**Density and volume per atom across crystals that contain tin**

The table below lists the calculated density and volume per atom of 9 crystals that contain tin. All values were obtained with PBEsol in SIESTA 5.4.2.

```
crystal           structure  density (g/cm³)  volume per atom (Å³)
Hf2Sn2PI               P4mm              9.4                22.067
In2PdSn2               I4mm              8.3                23.032
Ge3SnSe4               C2/m              5.8                23.366
Si3Ge3Sn2                Pm              4.5                24.762
SnPbO3     cubic perovskite              9.0                13.854
Si2GeSn                Pmm2              4.2                24.331
SnPbO3                 Amm2              8.8                14.172
Si3Sn                Pmn2_1              3.6                23.528
Ag2SnPbO4             P-6m2              7.6                16.644
```

The largest volume per atom in the table belongs to Si3Ge3Sn2 (24.762 Å³), the smallest to SnPbO3 (cubic perovskite) (13.854 Å³). Crystals with a higher density tend, on the whole, to have a smaller volume per atom. The tendency does not hold everywhere. For Hf2Sn2PI, the density is 9.4 g/cm³, above the 8.8 g/cm³ of SnPbO3 (Amm2), but the volume per atom of Hf2Sn2PI, 22.067 Å³, is larger than that of SnPbO3 (Amm2), 14.172 Å³. The atoms of Hf2Sn2PI take up more room than those of SnPbO3 (Amm2), yet Hf2Sn2PI is the denser crystal. The reason is its higher mean atomic mass, 125.4 u compared with 74.8 u. The comparison of Si3Ge3Sn2 with Si3Sn yields a further exception. Here Si3Ge3Sn2 shows the higher density, 4.5 g/cm³ against 3.6 g/cm³ for Si3Sn, and still its volume per atom is larger, namely 24.762 Å³ rather than 23.528 Å³. It may seem surprising that Si3Ge3Sn2 is denser than Si3Sn despite its atoms occupying more space. The explanation lies in the mass of those atoms: 67.4 u on average for Si3Ge3Sn2, against 50.7 u for Si3Sn. A mean volume per atom of 14.890 Å³ is found for the 3 entries that contain lead, compared with 23.514 Å³ for the rest.